Listed are 11 crystals that contain germanium together with their volume per atom and density. The values were calculated in VASP 6.6.1 with PBE. Unlike the other columns, the mean atomic mass is obtained from the formula alone and not from the calculations.

```
crystal    structure  mean atomic mass (u)  volume per atom (Å³)  density (g/cm³)
Li2Ge2N3      I4/mmm                  28.7                 10.97             4.35
GeSn3O4         P4mm                  61.6                 17.91             5.71
GeSn3Te4      P4/mmm                 117.4                 31.55             6.18
Ge2Sb2O         P3m1                  81.0                 22.01             6.11
TiGe2As2      P6/mmm                  68.6                 28.20             4.04
KGe3           I-4m2                  64.2                 26.59             4.01
KGe5           I-4m2                  67.0                 31.83             3.50
Ge5Br          P-62m                  73.8                 21.49             5.71
Tl2Ge       I4_1/amd                 160.5                 37.36             7.13
GeN           C222_1                  43.3                 14.05             5.12
GeS3      Cu3Au type                  42.2                 17.61             3.98
```

Taken as a whole, the data suggest that a higher mean atomic mass is usually accompanied by a higher density. One departure from this pattern concerns KGe5 and Li2Ge2N3. The mean atomic mass of KGe5 is higher (67.0 u against 28.7 u), while its density is lower (3.50 g/cm³ against 4.35 g/cm³). The density of KGe5 is below that of Li2Ge2N3 even though its atoms are heavier. This follows from the volume per atom, which is 31.83 Å³ for KGe5 and 10.97 Å³ for Li2Ge2N3. At the upper end of the density values stands Tl2Ge, with 7.13 g/cm³. At the lower end stands KGe5, with 3.50 g/cm³.